Calculated with PBEsol in the unnamed plane-wave code, the maximum shift of a host atom and defect formation energy of 9 point defects in crystals that contain indium are summarized in the following table.

<table>
<tr><th>crystal</th><th>crystal structure</th><th>defect</th><th>max. shift of a host atom (Å)</th><th>defect formation energy (eV)</th></tr>
<tr><td>MgIn7</td><td>Fm-3m</td><td>Mg-on-In antisite (next to 12 In), cell of 32 atoms</td><td>0.032</td><td>−0.3</td></tr>
<tr><td>GaInAsP</td><td>Pmm2</td><td>P-on-As antisite, cell of 32 atoms</td><td>0.068</td><td>−0.1</td></tr>
<tr><td>MnInCu4</td><td>P6_3mc</td><td>Mn-on-In antisite, cell of 36 atoms</td><td>0.078</td><td>1.3</td></tr>
<tr><td>In3AsP2</td><td>Imm2</td><td>P-on-In antisite (next to 1 As and 3 P), cell of 30 atoms</td><td>0.184</td><td>2.2</td></tr>
<tr><td>In2Co3S2</td><td>R-3m</td><td>H interstitial, cell of 29 atoms</td><td>0.205</td><td>0.0</td></tr>
<tr><td>Al4GaInN6</td><td>Cm</td><td>Al vacancy (site 3 of 4), cell of 23 atoms</td><td>0.219</td><td>9.3</td></tr>
<tr><td>In2CS</td><td>P3m1</td><td>S-on-In antisite (4-fold site), cell of 36 atoms</td><td>0.243</td><td>1.0</td></tr>
<tr><td>Al2GaInO6</td><td>R3</td><td>Al vacancy (site 2 of 2), cell of 39 atoms</td><td>0.360</td><td>11.0</td></tr>
<tr><td>AlGaInSb3</td><td>Cm</td><td>Sb vacancy (next to 1 Al, 1 Ga and 2 In), cell of 35 atoms</td><td>0.693</td><td>2.5</td></tr>
</table>

Of all entries, the Sb vacancy in AlGaInSb3 has the largest maximum shift of a host atom (0.693 Å) and the Mg-on-In antisite in MgIn7 the smallest (0.032 Å). There is a clear tendency for the maximum shift of a host atom to be larger in crystals whose defect formation energy is higher. One departure from this trend involves the Mn-on-In antisite in MnInCu4 and the H interstitial in In2Co3S2: although the defect formation energy of the Mn-on-In antisite in MnInCu4 is higher (1.3 eV versus 0.0 eV), its maximum shift of a host atom, 0.078 Å, is smaller than that of the H interstitial in In2Co3S2, 0.205 Å. For the 3 entries that contain aluminium, the mean maximum shift of a host atom is 0.424 Å, against 0.135 Å for the others.

Defect energies are reported for neutral defects, with atoms exchanged with the pure elements.